Calculations with PBEsol, performed in SIESTA 5.4.2, provide the density of states near the Fermi level and work function of the 13 films that contain copper gathered in the following table. Before these calculations, the crystal structures had been relaxed with r2SCAN.

```
crystal           crystal structure    film  DOS within 0.2 eV of the Fermi level (states/eV per atom)  work function (eV)
Cu2GeSe3(100)                  Imm2   6.0 Å                                                      0.463               5.204
La2CoCuO6(11-20)                R-3   8.2 Å                                                      0.626               5.190
Cu2As(100)                   P4/nmm   5.6 Å                                                      0.570               4.825
Cu2PdSn(010)                 P2_1/m   8.8 Å                                                      0.356               4.641
Cu2Pt(010)                   P2_1/m   6.7 Å                                                      0.483               4.619
NiCu2Ag(110)                   P4mm   7.6 Å                                                      0.680               4.533
Al2Cu(111)             antifluorite  16.5 Å                                                      0.421               4.214
Al4CuRu(100)                   I422   5.9 Å                                                      0.636               4.153
CuAgSn(001)                  I4/mmm   6.3 Å                                                      0.215               4.137
CoCuSn4(101)                 P4/mmm   3.6 Å                                                      0.864               4.104
LaCuAuGe2(100)                I-4m2   4.3 Å                                                      0.391               3.928
TiCu2AgW(110)                  I4mm   3.8 Å                                                      1.166               3.893
Al6CuRu2(100)                  C2/m  12.5 Å                                                      0.369               3.757
```

In terms of density of states near the Fermi level, the table spans from CuAgSn(001), at 0.215 states/eV per atom, up to TiCu2AgW(110), at 1.166 states/eV per atom. There is no evident connection here between the work function and the density of states near the Fermi level. The crystals LaCuAuGe2(100) and TiCu2AgW(110) have nearly the same work function, 3.928 eV and 3.893 eV, yet their densities of states near the Fermi level differ clearly, at 0.391 states/eV per atom and 1.166 states/eV per atom.